For 9 crystals that contain bismuth I ran LDA calculations in SIESTA. The table shows the resulting mean nearest-neighbour distance, density of states near the Fermi level and Fermi velocity. The average atomic mass is fixed by the formula, so it doesn't depend on the calculations.

| crystal | structure | mean atomic mass (u) | mean nearest-neighbour distance (Å) | DOS within 0.2 eV of the Fermi level (states/eV per atom) | mean Fermi velocity (×10⁵ m/s) |
|---|---|---|---|---|---|
| BiI | zinc blende | 167.9 | 3.16 | 1.2 | 3.9 |
| BiI | CsCl type | 167.9 | 3.41 | 0.8 | 8.1 |
| TaBiI | P3m1 | 172.3 | 2.86 | 0.7 | 3.9 |
| TlBi | CsCl type | 206.7 | 3.35 | 0.6 | 11.0 |
| InBi | CsCl type | 161.9 | 3.30 | 0.6 | 11.9 |
| InTlBi2 | P4/mmm | 184.3 | 3.29 | 0.5 | 9.3 |
| AuBiTe2 | P3m1 | 165.3 | 2.81 | 0.2 | 4.4 |
| Be2BiBr | P3m1 | 76.7 | 2.40 | 0.2 | 2.9 |
| AuBiPI | R3m | 141.0 | 2.78 | 0.2 | 5.3 |

- As a rough trend, the entries with a larger mean nearest-neighbour distance also have a higher Fermi velocity.
- I'd point to BiI (zinc blende) and AuBiPI as one exception. The mean nearest-neighbour distance is 3.16 Å for BiI (zinc blende) and 2.78 Å for AuBiPI, while the Fermi velocity is 3.9 ×10⁵ m/s for BiI (zinc blende) and 5.3 ×10⁵ m/s for AuBiPI, so the Fermi velocity of BiI (zinc blende) is lower despite its larger mean nearest-neighbour distance.
- Of all the entries, InBi comes out with the highest Fermi velocity (11.9 ×10⁵ m/s), while the lowest Fermi velocity belongs to Be2BiBr (2.9 ×10⁵ m/s).